Computed net spin moments per atom for crystals that contain vanadium

The values in this table come from optB88-vdW calculations in SIESTA 5.4.2 and cover the net spin moments per atom of 8 crystals that contain vanadium. The crystal structures come from a prior relaxation with rev-vdW-DF2. The formula alone fixes the mean atomic mass, so this column is not a calculated result.

\begin{tabular}{lrr}
\hline
crystal & net moment per atom (μB) & mean atomic mass (u) \\
\hline
VMoSe2S2 (P-6m2) & 0.109 & 61 \\
VW3Se3S5 (P3m1) & 0.070 & 83 \\
VAsI (P-6m2) & 0.667 & 84 \\
VTeSe (P-3m1) & 0.299 & 86 \\
V4Te7Se (P3m1) & 0.304 & 98 \\
VTe2 (P6\_3/mmc) & 0.304 & 102 \\
V2W2Te5Se3 (P3m1) & 0.143 & 112 \\
VWTe3Se (P3m1) & 0.137 & 116 \\
\hline
\end{tabular}

In this table, the mean atomic mass and the net spin moment per atom show no clear relation.